**Calculated maximum shift of a host atom and density of states near the Fermi level for antimony interstitials in crystals that contain antimony**

For 10 antimony interstitials in crystals that contain antimony, the maximum shift of a host atom and density of states near the Fermi level were computed at the PBEsol level in VASP 6.6.1 and are listed here.

| crystal | crystal structure | defect | max. shift of a host atom (Å) | DOS within 0.4 eV of the Fermi level (states/eV per atom) |
|---|---|---|---|---|
| MnNiSb | half-Heusler | Sb interstitial, cell of 25 atoms | 2.39 | 0.463 |
| Na2Ti2Sb2O | I4/mmm | Sb interstitial, cell of 36 atoms | 0.79 | 0.461 |
| Sb | R-3m | Sb interstitial, cell of 33 atoms | 0.42 | 0.478 |
| LiSb | P4/mmm | Sb interstitial, cell of 33 atoms | 0.95 | 0.336 |
| BaPtSb | P-6m2 | Sb interstitial, cell of 25 atoms | 2.67 | 0.424 |
| NiSbSe4 | P2/m | Sb interstitial, cell of 25 atoms | 2.61 | 0.504 |
| Ga2SbAs | R3m | Sb interstitial, cell of 29 atoms | 1.43 | 0.130 |
| AlGa2BSb4 | R3m | Sb interstitial, cell of 33 atoms | 1.11 | 0.145 |
| PdSb2 | Pa-3 | Sb interstitial, cell of 25 atoms | 1.24 | 0.397 |
| GaInSb2 | R3m | Sb interstitial, cell of 29 atoms | 1.59 | 0.154 |

No clear trend linked the density of states near the Fermi level to the maximum shift of a host atom in this set of crystals. The density of states near the Fermi level was highest for the Sb interstitial in NiSbSe4 (0.504 states/eV per atom) and lowest for the Sb interstitial in Ga2SbAs (0.130 states/eV per atom). The 3 crystals that contain gallium had a mean density of states near the Fermi level of 0.143 states/eV per atom, the others one of 0.438 states/eV per atom.